Exercise: outward shift of the neighbours, defect formation energy, maximum shift of a host atom and maximum gap near the Fermi level for point defects in crystals that contain aluminium

We look at 10 point defects in crystals that contain aluminium. The table gives their outward shift of the neighbours, defect formation energy, maximum shift of a host atom and maximum gap near the Fermi level. The values were calculated in VASP with PBEsol.

```
crystal,crystal structure,defect,mean outward shift of neighbours (Å),defect formation energy (eV),max. shift of a host atom (Å),max. gap near the Fermi level (eV)
Y2ScAlN4,R3m,"N vacancy (next to 6 Y), cell of 31 atoms",0.048,3.85,0.059,0.24
Al2GaInP4,P3m1,"P-on-In antisite, cell of 32 atoms",-0.083,1.67,0.140,0.35
Al3In2Sb3As2,Cm,"Al-on-In antisite (next to 1 As and 3 Sb), cell of 30 atoms",-0.126,-0.22,0.129,0.50
Al7Sb3As4,R3m,"As-on-Sb antisite (site 3 of 3), cell of 42 atoms",-0.150,-0.78,0.155,0.54
Sc3AlN4,Pmmm,"Sc vacancy (site 1 of 2), +0.75% biaxial strain in the (100) plane, cell of 31 atoms",0.084,9.50,0.112,0.63
AlInAsP,Pmm2,"P vacancy, cell of 31 atoms",-0.175,3.18,0.510,0.66
Al2InP3,Imm2,"Al vacancy, cell of 29 atoms",-0.179,5.10,0.257,1.34
Al5InN6,P3m1,"Al-on-In antisite, cell of 48 atoms",-0.189,-3.75,0.246,2.05
Zn2Al3GaO8,R-3m,"Ga-on-Zn antisite, cell of 28 atoms",-0.011,1.52,0.029,3.12
ScAlGa2O6,Cm,"Sc-on-Ga antisite (site 2 of 2), cell of 30 atoms",0.058,-3.93,0.171,3.54
```

Sort the crystals by maximum shift of a host atom. The outward shift of the neighbours then mostly falls. So a larger maximum shift of a host atom tends to mean a smaller outward shift of the neighbours. Not every pair follows the trend. Take the Sc-on-Ga antisite in ScAlGa2O6 and the Al-on-In antisite in Al3In2Sb3As2, with a maximum shift of a host atom of 0.171 Å and 0.129 Å. The outward shift of the neighbours values are 0.058 Å and −0.126 Å. So the outward shift of the neighbours of the Sc-on-Ga antisite in ScAlGa2O6 is larger, against the trend. Of all the crystals, the P vacancy in AlInAsP has the largest maximum shift of a host atom. It is 0.510 Å. At the other end stands the Ga-on-Zn antisite in Zn2Al3GaO8, with 0.029 Å. The mean maximum shift of a host atom is 0.302 Å for the 3 crystals that contain phosphorus. For the others it is 0.129 Å.